### Formation energy and mean nearest-neighbour distance of crystals of space group Pmm2 from calculation

The formation energy and mean nearest-neighbour distance shown in the table for 16 crystals of space group Pmm2 are not measured but computed, using PBEsol as implemented in Quantum ESPRESSO 7.5.

| crystal | formation energy (eV/atom) | mean nearest-neighbour distance (Å) |
|---|---|---|
| LiHf2AlO6 | -2.933 | 1.9653 |
| TaNbO5 | -2.805 | 1.8870 |
| CsLiTa2O6 | -2.623 | 1.9757 |
| ScInN2 | -0.940 | 2.2470 |
| ZnCd3Se2S2 | -0.613 | 2.4665 |
| TiNb2VSi4 | -0.439 | 2.5570 |
| Cd4Te3Se | -0.407 | 2.7293 |
| NbW2MoC4 | -0.237 | 2.1788 |
| AlGaSbN | -0.179 | 2.1336 |
| Al6Sb5P | -0.173 | 2.5647 |
| GaInSbAs | -0.137 | 2.5797 |
| MnFeNi5Pt | -0.136 | 2.4807 |
| Fe2Ni3PdPt2 | -0.133 | 2.5571 |
| Ga5InSb5As | -0.122 | 2.6238 |
| FeCo2Pd3 | 0.016 | 2.5399 |
| TiTa | 0.109 | 2.6932 |

The table suggests that the formation energy follows the mean nearest-neighbour distance in the same direction, so that a larger mean nearest-neighbour distance generally goes along with a higher formation energy. Compare Cd4Te3Se with FeCo2Pd3: Cd4Te3Se has the larger mean nearest-neighbour distance, 2.7293 Å against 2.5399 Å, while its formation energy of -0.407 eV/atom is lower than the 0.016 eV/atom of FeCo2Pd3. The two ends of the table in formation energy are TiTa, with 0.109 eV/atom, and LiHf2AlO6, with -2.933 eV/atom, the former having the highest formation energy and the latter the lowest formation energy. If we separate out the 3 crystals that contain oxygen, their mean formation energy is -2.787 eV/atom, while the others average -0.261 eV/atom.